Here we look at 7 films with (100) faces. For each one, the table gives the work function, net spin moment per atom and density of states near the Fermi level as calculated with PBE+rVV10L using VASP. For the geometry, the structures were taken as relaxed earlier with PBEsol.

```
crystal         crystal structure                     film  work function (eV)  net moment per atom (μB)  DOS within 0.2 eV of the Fermi level (states/eV per atom)
Ni5Pd(100)                      –   8 Å, Ni at the surface               4.627                      0.63                                                      1.646
Ni3PdPt2(100)                   –   8 Å, Pt at the surface               5.470                      0.47                                                      1.473
Fe3NiRu(100)                    –  12 Å, Ru at the surface               4.809                      1.61                                                      1.393
VPd3(100)                  I4/mmm                    3.8 Å               4.937                      0.39                                                      1.178
Fe4Ni(100)                      –  12 Å, Fe at the surface               4.240                      2.20                                                      1.085
FeCo(100)                    Cmmm                    8.4 Å               4.224                      2.21                                                      1.014
VNi4Si2Ge(100)                  –    9 Å, V at the surface               4.228                      0.25                                                      0.668
```

One trend stands out: when the work function is larger, the density of states near the Fermi level is in most cases higher too. Exceptions do occur, such as VPd3(100) compared with Ni5Pd(100). With 4.937 eV against 4.627 eV, VPd3(100) has the larger work function, but its density of states near the Fermi level (1.178 states/eV per atom) is lower than that of Ni5Pd(100) (1.646 states/eV per atom).